Bulk modulus and Poisson's ratio of crystals that contain thallium

The table below lists the bulk modulus and Poisson's ratio of 11 crystals that contain thallium, as calculated with PBE in the unnamed plane-wave code.

| crystal | bulk modulus (GPa) | Poisson's ratio |
|---|---|---|
| CsTlSnF6 (P3m1) | 8.6 | 0.2283 |
| Tl3AsSeS2 (Cm) | 11.6 | 0.3409 |
| KTlSnF6 (P3m1) | 22.4 | 0.3733 |
| MgScTlAg (F-43m) | 63.8 | 0.3142 |
| YTlO3 (R32) | 122.8 | 0.3592 |
| Tl2WCl6 (Fm-3m) | 13.2 | 0.3261 |
| MgHfTlAg (F-43m) | 79.0 | 0.3260 |
| RbTlSnF6 (P3m1) | 18.9 | 0.3556 |
| Sc3Tl (Cu3Au type) | 59.8 | 0.3003 |
| MgZrTlAg (F-43m) | 77.5 | 0.3360 |
| MgTiTlAg (F-43m) | 75.9 | 0.3203 |

Knowing the Poisson's ratio of a crystal in the table gives little indication of its bulk modulus. A mean bulk modulus of 16.6 GPa is found for the 3 entries that contain fluorine, against 63.0 GPa for the rest of the table. For Tl3AsSeS2 the Poisson's ratio is 0.3409 and for MgZrTlAg it is 0.3360, nearly the same value, but the bulk modulus is 11.6 GPa for the former and 77.5 GPa for the latter.